Crystals that contain carbon compared by volume per atom, density and formation energy

Calculations with PW91 in Quantum ESPRESSO give the volume per atom, density and formation energy of 8 crystals that contain carbon, collected in the table below. The mean atomic mass is not a result of the calculations. It follows directly from the chemical formula.

| crystal | structure | mean atomic mass (u) | volume per atom (Å³) | density (g/cm³) | formation energy (eV/atom) |
|---|---|---|---|---|---|
| SiC | NiAs type | 20 | 8.496 | 3.9 | 0.5323 |
| SiC | P6_3mc | 20 | 10.491 | 3.2 | -0.2832 |
| HfTi2CN2 | P-3m1 | 52 | 10.607 | 8.2 | -1.5175 |
| HfTiCN | P4/mmm | 63 | 11.083 | 9.5 | -1.3975 |
| HfNb2CN2 | P-3m1 | 67 | 11.332 | 9.9 | -1.1732 |
| ZrMoC2 | P-6m2 | 53 | 11.485 | 7.6 | -0.4568 |
| HfTaCN | P4/mmm | 96 | 11.487 | 13.9 | -1.1733 |
| ZrTaC2 | P4/mmm | 74 | 12.023 | 10.2 | -0.8155 |

By and large, the higher the mean atomic mass, the larger the volume per atom. Not every pair fits. With a mean atomic mass of 63 u, HfTiCN is ahead of ZrMoC2 at 53 u, but its volume per atom of 11.083 Å³ is smaller than the 11.485 Å³ of ZrMoC2.

Not every crystal listed here is guaranteed to be makeable. Calculations of this kind cannot settle that, and some exist only on paper.